The bulk modulus, density, transverse speed of sound and estimated Vickers hardness given here for 8 crystals of three elements were obtained by calculation, with PET-OMat-S+D3(BJ) as the method and UPET as the code.

```
crystal           bulk modulus (GPa)  density (g/cm³)  transverse speed of sound (km/s)  estimated Vickers hardness (GPa)
Al3AsP2 (Imm2)                    83              2.9                              3.91                               6.6
Ga5As4P (Cm)                      68              5.0                              2.81                               6.0
Ga3AlAs4 (P-43m)                  68              4.9                              2.86                               6.0
Al4GaAs5 (Imm2)                   72              4.0                              3.14                               6.0
InAlSb2 (P-4m2)                   45              5.0                              2.07                               3.3
Ga3InP4 (P-4m2)                   76              4.3                              3.12                               6.4
Ga2AsP (P3m1)                     73              4.7                              3.02                               6.5
GaIn3Sb4 (P-43m)                  44              5.6                              1.83                               2.8
```

Among all entries, GaIn3Sb4 shows the highest density and Al3AsP2 the lowest density, with values of 5.6 g/cm³ and 2.9 g/cm³ respectively. The two properties tend to move in opposite directions: where the density is higher, the transverse speed of sound is usually lower. For the 4 entries that contain aluminium, the density averages 4.2 g/cm³, compared with 4.9 g/cm³ for all other entries.